### Films with (010) faces that contain silicon: surface energy and density of states near the Fermi level

Each row holds one of 10 films with (010) faces that contain silicon, together with its surface energy and density of states near the Fermi level. The values come from PBEsol calculations run in FLEUR MaX-R8.1.

| crystal | crystal structure | film | surface energy (J/m²) | DOS within 0.2 eV of the Fermi level (states/eV per atom) |
|---|---|---|---|---|
| ZrTiSi2(010) | Pmn2_1 | 20.1 Å | 2.691 | 0.478 |
| TaWSi4(010) | Cmmm | 4.0 Å | 2.511 | 1.006 |
| NbWSi4(010) | P2_1/m | 9.1 Å | 2.369 | 0.560 |
| ZrSi(010) | Cmcm | 9.9 Å | 2.249 | 0.913 |
| HfTiSi2(010) | P2_1/m | 7.4 Å | 2.121 | 0.604 |
| NiSi(010) | Pmmn | 11.5 Å | 1.933 | 0.347 |
| ZrTiSiGe(010) | P2_1/m | 7.4 Å | 1.873 | 0.648 |
| PtSi(010) | Pnma | 7.2 Å | 1.704 | 0.373 |
| PdPtSiGe(010) | P2_1/m | 7.2 Å | 1.504 | 0.429 |
| TiSi(010) | Cmmm | 12.3 Å | 1.399 | 0.694 |

As far as this table goes, density of states near the Fermi level does not follow surface energy in any clear way. At the top end of the density of states near the Fermi level range stands TaWSi4(010) with 1.006 states/eV per atom. The bottom end is NiSi(010) with 0.347 states/eV per atom.